**Calculated surface energy and work function of films with (100) faces**

I ran PBEsol calculations in VASP for 9 films with (100) faces, and the table below gives the surface energy and work function that came out of them.

```
crystal          crystal structure    film  surface energy (J/m²)  work function (eV)
Si2Ge2SnC(100)               I-4m2   5.5 Å                   0.70                4.88
Cu2As(100)                  P4/nmm   3.7 Å                   0.89                4.97
Al3Ni2Pt(100)                 Cmmm   8.3 Å                   1.56                4.83
CoCuSi2(100)                Pmn2_1   8.5 Å                   1.97                4.78
TaNbSb2(100)                  Imm2   9.2 Å                   1.98                4.55
TiVSi3Ge(100)                   C2   8.2 Å                   2.00                4.34
TiTaSi4(100)                  Amm2   3.5 Å                   2.25                4.72
Zr2Hf2CuAu(100)               C2/m  11.2 Å                   2.50                4.01
YAl4N5(100)                   C2/m   8.7 Å                   2.51                4.82
```

Of all the crystals in the table, YAl4N5(100) has the highest surface energy, at 2.51 J/m², while Si2Ge2SnC(100) has the lowest, at 0.70 J/m². The surface energy tends to move opposite to the work function, in the sense that crystals whose work function is larger mostly have a lower surface energy. Not every pair fits, though. YAl4N5(100) has a work function of 4.82 eV and TaNbSb2(100) one of 4.55 eV, so YAl4N5(100) is the one with the larger work function, and still its surface energy of 2.51 J/m² is higher than the 1.98 J/m² of TaNbSb2(100). Al3Ni2Pt(100) and YAl4N5(100) have nearly the same work function, 4.83 eV and 4.82 eV, yet their surface energies differ clearly, at 1.56 J/m² and 2.51 J/m².